Calculations with PET-OMAD-S, run in UPET, supply the volume per atom, formation energy, entropy at 298 K and longitudinal speed of sound of the 8 crystals of space group Immm in the table.

\begin{tabular}{lrrrr}
\hline
crystal & volume per atom (Å³) & formation energy (eV/atom) & entropy at 298 K (J/(K·mol of atoms)) & longitudinal speed of sound (km/s) \\
\hline
ZrTi2C3 & 10.91 & -0.8648 & 15 & 8.8 \\
TiNb2C3 & 10.66 & -0.7644 & 17 & 8.1 \\
ZrTa2C3 & 11.43 & -0.8215 & 20 & 6.4 \\
Al8RuOs3 & 13.75 & -0.5461 & 23 & 6.1 \\
TaPd2 & 15.28 & -0.5020 & 36 & 4.7 \\
NbPt2 & 15.54 & -0.7276 & 36 & 4.7 \\
Li9BiSb2 & 17.48 & -0.6284 & 29 & 3.8 \\
Ba5Se4S & 34.62 & -2.0426 & 46 & 3.7 \\
\hline
\end{tabular}

- ZrTi2C3 has the lowest entropy at 298 K of the set and Ba5Se4S the highest, with 15 J/(K·mol of atoms) and 46 J/(K·mol of atoms).
- The table shows a tendency for the longitudinal speed of sound to decrease as the entropy at 298 K increases.
- One exception involves TaPd2 and Li9BiSb2. Although TaPd2 has the higher entropy at 298 K, with 36 J/(K·mol of atoms) against 29 J/(K·mol of atoms), its longitudinal speed of sound of 4.7 km/s is higher than that of Li9BiSb2, 3.8 km/s.
- Averaged over the 3 crystals that contain carbon, the entropy at 298 K comes to 17 J/(K·mol of atoms), compared with 34 J/(K·mol of atoms) for the rest.